# Calculated density and volume per atom for crystals of space group Pn-3m

I ran PBE calculations in the unnamed code on 16 crystals of space group Pn-3m, and the table below collects their density and volume per atom. Mean atomic masses come from the chemical formulas and are not part of the computed results.

| crystal | density (g/cm³) | volume per atom (Å³) | mean atomic mass (u) |
|---|---|---|---|
| Li2ZnO2 | 3.577 | 10.33 | 22.25 |
| Si2N | 3.140 | 12.37 | 23.39 |
| Li2Ru | 2.391 | 26.61 | 38.32 |
| NbC2 | 3.816 | 16.96 | 38.98 |
| Al3As2 | 3.321 | 23.08 | 46.16 |
| RuS2 | 4.275 | 21.39 | 55.06 |
| Y2F | 4.370 | 24.93 | 65.60 |
| CsGe2 | 2.258 | 68.20 | 92.72 |
| SbBr2 | 3.473 | 44.88 | 93.86 |
| Ba2O | 4.245 | 37.90 | 96.89 |
| KI2 | 1.990 | 81.45 | 97.63 |
| CsAg2 | 2.092 | 92.24 | 116.22 |
| Ag2Au | 6.331 | 36.08 | 137.57 |
| LiPb2 | 7.158 | 32.58 | 140.45 |
| Pb2O | 8.707 | 27.36 | 143.47 |
| Hg2Pb | 6.730 | 50.03 | 202.79 |

CsAg2 has the largest volume per atom here (92.24 Å³), while Li2ZnO2 has the smallest (10.33 Å³). The volume per atom and the mean atomic mass tend to rise together in this table. CsGe2 and Pb2O do not fit the tendency. With 68.20 Å³ against 27.36 Å³, CsGe2 has the larger volume per atom, while its mean atomic mass of 92.72 u is lower than the 143.47 u of Pb2O.